VASP 6.6.1 was used with revTPSS to calculate lattice parameter a, maximum zone-centre phonon frequency without LO shift and formation energy. The calculations cover 6 crystals with the rock-salt structure. The table below gives the results. The chemical formula alone gives the mean atomic mass. It is listed for reference, not as a calculated result.

```
crystal	mean atomic mass (u)	a (Å)	max. phonon at Γ, no LO shift (cm⁻¹)	formation energy (eV/atom)
PbS	119.6	5.9452	77	-0.5420
CaO	28.0	4.8273	304	-3.0166
ScN	29.5	4.5150	327	-2.0118
MgO	20.2	4.2267	394	-2.7993
ZrN	52.6	4.5825	502	-1.8699
HfN	96.2	4.5108	514	-1.8641
```

Of all crystals in the table, PbS has the largest lattice parameter a, with 5.9452 Å. MgO has the smallest, with 4.2267 Å. Crystals with a higher maximum zone-centre phonon frequency without LO shift mostly have a smaller lattice parameter a. The tendency does not hold for every pair. For ZrN, the maximum zone-centre phonon frequency without LO shift is higher than for ScN (502 cm⁻¹ and 327 cm⁻¹), but the lattice parameter a is larger (4.5825 Å and 4.5150 Å).